Calculated volume per atom, density and elastic constant C44 of crystals of three elements

Calculations with PBE in CP2K were made for 11 crystals of three elements, and the volume per atom, density and elastic constant C44 obtained from them are listed below.

```
crystal                   volume per atom (Å³)  density (g/cm³)  C44 (GPa)
TaV3C4 (Pm-3m)                           9.658              8.2      186.1
Ti2AlN (P6_3/mmc)                       13.238              4.3      127.8
VNiSi (half-Heusler)                    13.726              5.6       87.1
LiIn2Ru (Heusler)                       17.607              8.0       66.0
CaWO4 (I4_1/amd)                        15.547              5.1       22.1
MnAg2Sn (Heusler)                       19.182              8.4       35.6
Al2InBi3 (P3m1)                         35.564              6.2       17.1
SiPbC2 (P6_3mc)                         14.273              7.5       83.7
BaVO3 (cubic perovskite)                12.631              6.2      127.9
Ni2SeS (P-6m2)                          14.566              6.5        3.6
GaBO3 (R-3c)                             9.016              4.7       77.4
```

Of all the crystals listed, TaV3C4 had the highest elastic constant C44 and Ni2SeS the lowest. Where the volume per atom was larger, the elastic constant C44 was mostly lower. One exception was Ti2AlN: its volume per atom was larger than that of GaBO3 (13.238 Å³ against 9.016 Å³), yet its elastic constant C44, 127.8 GPa, was higher than the 77.4 GPa of GaBO3. The mean elastic constant C44 was 133.7 GPa for the 3 crystals that contain vanadium and 54.2 GPa for the others.